### Survey of Fermi velocity, maximum atomic spin moment and degree of spin polarisation near the Fermi level across crystals that contain zinc

The Fermi velocity, maximum atomic spin moment and degree of spin polarisation near the Fermi level tabulated here were calculated for 6 crystals that contain zinc. The calculations used r2SCAN and were run in the unnamed code.

```
crystal   structure  mean Fermi velocity (×10⁵ m/s)  max. spin moment of an atom (μB)  degree of spin polarisation (%)
ZnCuO2        P-4m2                             2.3                               0.6                             92.7
ZnFeCo2     Heusler                             3.0                               2.9                             63.1
ZnCuO2        P-6m2                             3.6                               0.6                             59.0
VZn2Ge       P4/mmm                             4.8                               1.6                             32.8
MnZn      CsCl type                             6.3                               3.8                             41.2
MnZn3    Cu3Au type                             6.6                               3.6                             43.9
```

At 6.6 ×10⁵ m/s, the Fermi velocity of MnZn3 exceeds that of every other entry, and at 2.3 ×10⁵ m/s, the Fermi velocity of ZnCuO2 (P-4m2) is below all the rest. As a rule, though not without exceptions, the crystals with a higher Fermi velocity are those with a lower degree of spin polarisation near the Fermi level. MnZn3 and VZn2Ge illustrate an exception: the Fermi velocity of MnZn3 (6.6 ×10⁵ m/s) is higher than that of VZn2Ge (4.8 ×10⁵ m/s), but the degree of spin polarisation near the Fermi level of MnZn3 (43.9 %) is higher than that of VZn2Ge (32.8 %).